# The mean nearest-neighbour distance, energy above the bulk and band gap of sheets that contain aluminium

Using the unnamed code at the PBE+D3(BJ) level, we have calculated the mean nearest-neighbour distance, energy above the bulk and band gap of 8 sheets that contain aluminium, and the table below sets them side by side.

| crystal | form | mean nearest-neighbour distance (Å) | energy above the bulk (J/m²) | band gap (eV) |
|---|---|---|---|---|
| AlPd5I2 | 2 layers | 2.70 | 0.6 | 0.00 |
| AlGa2In3Se3S3 | 2 layers | 2.49 | 0.3 | 1.18 |
| Al2GaInTeSe3 | 2 layers | 2.50 | 0.3 | 1.50 |
| Al2SeS | 2 layers | 2.38 | 0.3 | 1.65 |
| AlGaTe2 | single layer | 2.58 | 0.3 | 1.88 |
| Li3AlGa2S6 | single layer | 2.33 | 0.3 | 2.75 |
| AlBr3 | single layer | 2.51 | 0.2 | 4.02 |
| AlCl3 | 2 layers | 2.33 | 0.2 | 5.33 |

The table suggests that the band gap generally runs against the energy above the bulk: crystals whose energy above the bulk is higher mostly have a band gap that is smaller. The band gap ranges from 0.00 eV for AlPd5I2 up to 5.33 eV for AlCl3.